We calculate the substitution energy and density of states near the Fermi level of 6 fluorine-doped crystals with PBEsol, using the unnamed plane-wave code, and collect the results in the table below.

```
crystal  crystal structure                            defect  substitution energy (eV)  DOS within 0.4 eV of the Fermi level (states/eV per atom)
Ba2CuO3               Immm         F-doped, cell of 30 atoms                      −1.5                                                        0.1
CaCuO2              P4/mmm         F-doped, cell of 32 atoms                      −1.2                                                        0.2
CuSn3O4                  –  F-doped, sheet, cell of 32 atoms                      −1.0                                                        0.1
CoPtO2                R-3m         F-doped, cell of 28 atoms                       1.2                                                        0.4
NbN              NiAs type         F-doped, cell of 36 atoms                       2.0                                                        0.3
Zr3O                P6_322         F-doped, cell of 24 atoms                       2.1                                                        0.7
```

The highest substitution energy belongs to F-doped Zr3O, with 2.1 eV. At the other end, the substitution energy of F-doped Ba2CuO3 is lowest, with −1.5 eV. In most cases, the crystal with the higher substitution energy also has the higher density of states near the Fermi level.

F-doped CuSn3O4 departs from this trend: its substitution energy is higher than that of F-doped CaCuO2 (−1.0 eV against −1.2 eV), yet its density of states near the Fermi level is lower (0.1 states/eV per atom against 0.2 states/eV per atom). Crystals that contain copper, 3 in number, reach a mean substitution energy of −1.2 eV, while the others reach 1.8 eV. Each defect is neutral, and its energy refers to exchange of atoms with the pure elements.